## Crystals of space group Pm that contain nitrogen: minimum direct gap, mean nearest-neighbour distance and density

We calculated the minimum direct gap, mean nearest-neighbour distance and density of 7 crystals of space group Pm that contain nitrogen with GFN1-xTB, using tblite 0.8.0. The table shows the results.

```
crystal    minimum direct gap (eV)  mean nearest-neighbour distance (Å)  density (g/cm³)
AlB3N4                         0.9                               1.5445             2.98
Si5GeN8                        4.1                               1.7739             3.33
ZrSi5N8                        1.6                               1.7740             3.39
ScB3N4                         0.5                               1.5424             3.58
ZrSi4GeN8                      1.8                               1.7751             3.85
ZrHfSi4N8                      1.5                               1.7881             4.54
Si2PbN4                        0.8                               1.8363             5.95
```

The mean nearest-neighbour distance of Si2PbN4, 1.8363 Å, is the largest value in the table, and that of ScB3N4, 1.5424 Å, is the smallest. As a tendency, the mean nearest-neighbour distance increases with the density, so crystals with a higher density mostly show a larger mean nearest-neighbour distance. The tendency does not hold for ScB3N4 and Si5GeN8. Although the density of ScB3N4 is higher (3.58 g/cm³ against 3.33 g/cm³), its mean nearest-neighbour distance is smaller (1.5424 Å against 1.7739 Å).